The following table holds 7 phosphorus interstitials. For each of them the defect formation energy, maximum shift of a host atom and maximum gap near the Fermi level were calculated with PBEsol, and the program used was the unnamed code.

```
crystal    crystal structure                                                                      defect  defect formation energy (eV)  max. shift of a host atom (Å)  max. gap near the Fermi level (eV)
AlGa2SbP2               Imm2  P interstitial, −2.25% biaxial strain in the (001) plane, cell of 31 atoms                          2.30                            1.0                                0.46
Na2PS3                  C2/m                                            P interstitial, cell of 37 atoms                          3.44                            0.2                                0.94
Al3InAs3P                 Pm                                            P interstitial, cell of 33 atoms                          2.24                            1.1                                0.64
Al4As3P                 Amm2                                            P interstitial, cell of 65 atoms                          2.66                            1.1                                0.78
Ga3As2P                 Imm2                                            P interstitial, cell of 31 atoms                          2.96                            1.4                                0.28
Cd2AsP3                   C2                                            P interstitial, cell of 25 atoms                          1.70                            1.8                                0.38
Ga7As3P4                  R3                                            P interstitial, cell of 43 atoms                          3.25                            1.0                                0.74
```

Of all the crystals in the table, the P interstitial in Na2PS3 has the largest maximum gap near the Fermi level, 0.94 eV, and the P interstitial in Ga3As2P the smallest, 0.28 eV. As a rule of thumb, a larger maximum gap near the Fermi level goes with a smaller maximum shift of a host atom in this table, with some exceptions. The P interstitial in Al4As3P and the P interstitial in AlGa2SbP2 go against this. Although the P interstitial in Al4As3P has the larger maximum gap near the Fermi level of the two (0.78 eV and 0.46 eV), its maximum shift of a host atom of 1.1 Å is larger than the 1.0 Å of the P interstitial in AlGa2SbP2. The defects are neutral, and their energies refer to atoms exchanged with the pure elements.